Each of the 7 films that contain boron in the table was calculated with LDA in VASP, and the columns give the resulting work function and density of states near the Fermi level. These calculations start from structures relaxed with another method, r2SCAN.

\begin{tabular}{lrrrr}
\hline
crystal & crystal structure & film & work function (eV) & DOS within 0.2 eV of the Fermi level (states/eV per atom) \\
\hline
AlB2(10-11) & P6/mmm & 10.2 Å & 4.5 & 0.1 \\
LuNi2B2C(100) & I4/mmm & 6.9 Å & 4.6 & 0.5 \\
ZrBeB(11-20) & P-6m2 & 8.5 Å & 4.0 & 0.5 \\
VB2(10-11) & P6/mmm & 11.7 Å & 5.0 & 0.4 \\
MoB2(11-20) & P6/mmm & 10.6 Å & 5.6 & 0.5 \\
ZrB2(11-20) & P6/mmm & 7.9 Å & 4.2 & 0.5 \\
NbB2(10-11) & P6/mmm & 16.6 Å & 4.7 & 0.3 \\
\hline
\end{tabular}

The work function does not follow the density of states near the Fermi level in any clear way here. The largest work function in the table belongs to MoB2(11-20) (5.6 eV), the smallest to ZrBeB(11-20) (4.0 eV).